Using the unnamed code and r2SCAN+D3(BJ)-ATM, we determined the band gap and electronic permittivity of 12 crystals that contain zirconium. The table summarizes these results.

| crystal | band gap (eV) | electronic relative permittivity |
|---|---|---|
| ZrHfO4 (I-4m2) | 4.6 | 3.998 |
| SrZrO3 (I4/mcm) | 4.3 | 4.248 |
| BaSrZr2O6 (I-42m) | 4.1 | 4.373 |
| BaZrO3 (cubic perovskite) | 3.7 | 4.484 |
| BaZrO3 (I4/mcm) | 3.8 | 4.484 |
| ZrTiO4 (I-4m2) | 2.6 | 5.076 |
| Zr2N2O (I4/mmm) | 2.0 | 5.294 |
| Zr3TiN4O2 (Amm2) | 1.6 | 5.821 |
| ZrTiN2O (I4mm) | 1.4 | 6.458 |
| ZrTi3N4O2 (Amm2) | 1.1 | 7.130 |
| Zr3Ge3N8 (Imm2) | 1.2 | 8.244 |
| ZrHfP2I2 (Pm) | 1.9 | 9.380 |

The band gap tended to fall as the electronic permittivity rose. The comparison of ZrHfP2I2 with ZrTiN2O ran counter to this: an electronic permittivity of 9.380 against 6.458 came with a band gap of 1.9 eV against 1.4 eV, so the band gap of ZrHfP2I2 was larger. For the 5 crystals that contain nitrogen, the mean band gap came to 1.5 eV. For the remaining crystals it came to 3.6 eV. Of the crystals listed, ZrHfO4 had the largest band gap (4.6 eV) and ZrTi3N4O2 the smallest (1.1 eV). These results did not indicate whether all listed crystals are accessible in practice, and some of them have been described only on paper.